## Table of calculated volume per atom and minimum direct gap for crystals of space group Cm

For 12 crystals of space group Cm, the volume per atom and minimum direct gap were calculated with PBEsol using CP2K. The results are collected in the following table. Whether all of these crystals can actually be prepared is not determined by the calculations, and several of them exist only on paper.

| crystal | volume per atom (Å³) | minimum direct gap (eV) |
|---|---|---|
| Cd2PbTe2Se | 35.2 | 0.817 |
| BiSbTe2S | 30.8 | 0.235 |
| SbAsTe2S | 27.7 | 0.391 |
| Al2GaSbAs2 | 25.4 | 0.620 |
| Cd3HgS4 | 25.3 | 0.560 |
| Pt2Sn2SeS7 | 22.7 | 0.825 |
| Ti2Pt2SeS7 | 19.1 | 0.549 |
| KPH2SeO3 | 14.8 | 3.805 |
| ZrHf2Pb3O9 | 14.2 | 2.742 |
| ScAl2GaN4 | 11.7 | 3.123 |
| Al4GaInN6 | 11.5 | 2.395 |
| Ga2B3As2N3 | 11.1 | 0.910 |

A larger volume per atom mostly goes together with a smaller minimum direct gap in this table. Not every pair follows the trend, however. KPH2SeO3 has a larger volume per atom than Ga2B3As2N3, with 14.8 Å³ compared with 11.1 Å³, but its minimum direct gap of 3.805 eV is larger than the 0.910 eV of Ga2B3As2N3. Dividing the table into the 3 crystals that contain tellurium and the remainder gives mean volumes per atom of 31.2 Å³ and 17.3 Å³, respectively.